Table of band gaps for crystals of space group I-42m

Here are 11 crystals of space group I-42m. The columns show band gaps. These are calculated values. The method is r2SCAN, and the program is VASP. The structures came from an earlier relaxation. That relaxation used PBEsol. The mean atomic mass is not a calculated result. It follows from the formula.

```
crystal     mean atomic mass (u)  band gap (eV)
LiLaSn2O6                     48          2.949
NaLaSn2O6                     50          2.748
Ta3GeO8                       62          0.000
SrMgHf2O6                     56          4.471
MgGePb2N4                     71          0.000
CoCu2SnSe4                    78          0.000
RbLaSn2O6                     56          2.224
CsLaSn2O6                     61          1.666
Rb3TaO8                       47          3.890
Al2GaInN4                     37          2.407
KLaSn2O6                      51          2.360
```

Here the band gap drops steadily: LiLaSn2O6 2.949 eV, NaLaSn2O6 2.748 eV, KLaSn2O6 2.360 eV, RbLaSn2O6 2.224 eV, CsLaSn2O6 1.666 eV. The only change is one element, going down its group. A higher mean atomic mass mostly goes with a smaller band gap. The link is not strict. Not every pair fits. SrMgHf2O6 has the higher mean atomic mass, 56 u compared with 37 u for Al2GaInN4. Its band gap, 4.471 eV, is larger than the 2.407 eV of Al2GaInN4. The mean band gap is 2.538 eV for the 8 crystals that contain oxygen. It is 0.802 eV for the remaining ones.